Using r2SCAN in the unnamed plane-wave code, the mean nearest-neighbour distance, density and formation energy were calculated for 12 crystals that contain aluminium, and the results are tabulated below. Mean atomic masses are given for reference and follow from the formulae.

\begin{tabular}{lrrrr}
\hline
crystal & mean nearest-neighbour distance (Å) & density (g/cm³) & formation energy (eV/atom) & mean atomic mass (u) \\
\hline
AlMoO4 (Cmmm) & 1.89 & 5.3 & -2.567 & 31 \\
LuAlBi2O6 (P4/mmm) & 2.09 & 9.3 & -2.012 & 72 \\
Y2Sc5AlN8 (P4/mmm) & 2.20 & 4.7 & -1.912 & 34 \\
Y3AlO (Pm-3m) & 2.56 & 4.9 & -1.503 & 62 \\
Nb3AlC2 (P6\_3/mmc) & 2.31 & 6.8 & -0.682 & 55 \\
Al4RuOs (Pmc2\_1) & 2.57 & 7.9 & -0.588 & 67 \\
Al2CuAgTe4 (I-4) & 2.63 & 5.3 & -0.426 & 92 \\
Al2FeCo (Heusler) & 2.45 & 6.2 & -0.338 & 42 \\
Al8Co3Ni (Pm-3m) & 2.43 & 4.2 & -0.262 & 38 \\
TiAl4W (Amm2) & 2.67 & 6.2 & -0.240 & 57 \\
GaAlAs2 (P4/mmm) & 2.65 & 5.5 & -0.150 & 62 \\
TaAl4W (P4/mmm) & 2.70 & 8.3 & -0.033 & 79 \\
\hline
\end{tabular}

Where the mean nearest-neighbour distance is larger, the formation energy is mostly higher too. Al4RuOs and Al8Co3Ni run against this: Al4RuOs has the larger mean nearest-neighbour distance (2.57 Å against 2.43 Å), yet its formation energy is lower, -0.588 eV/atom against -0.262 eV/atom. The largest mean nearest-neighbour distance belongs to TaAl4W and the smallest mean nearest-neighbour distance to AlMoO4.